## Shear modulus, bulk modulus and formation energy of crystals of four elements: calculated values

The table below lists the shear modulus, bulk modulus and formation energy of 6 crystals of four elements, as they were calculated with PBEsol in Quantum ESPRESSO 7.5.

| crystal | shear modulus (GPa) | bulk modulus (GPa) | formation energy (eV/atom) |
|---|---|---|---|
| CaGe2PbO6 (Fm-3m) | 119.4 | 186.14 | -1.8605 |
| Na2TaNbO6 (R3) | 66.9 | 129.56 | -2.6435 |
| Mg2ZnCdS4 (C2/m) | 44.2 | 83.50 | -0.9952 |
| AlInSbP (P-4m2) | 29.6 | 59.90 | -0.1726 |
| MgZnCd2O4 (P3m1) | 25.2 | 108.25 | -1.4922 |
| Al3InSb2As2 (Pmm2) | 30.4 | 58.46 | -0.2051 |

The formation energy and the bulk modulus largely ran against each other: a higher formation energy usually came with a lower bulk modulus. This did not hold for CaGe2PbO6 and Na2TaNbO6. The formation energy of CaGe2PbO6 was higher (-1.8605 eV/atom against -2.6435 eV/atom), while its bulk modulus was higher (186.14 GPa against 129.56 GPa). Of all the crystals listed, AlInSbP had the highest formation energy and Na2TaNbO6 the lowest. The mean formation energy was -1.9987 eV/atom for the 3 crystals that contain oxygen and -0.4576 eV/atom for the others.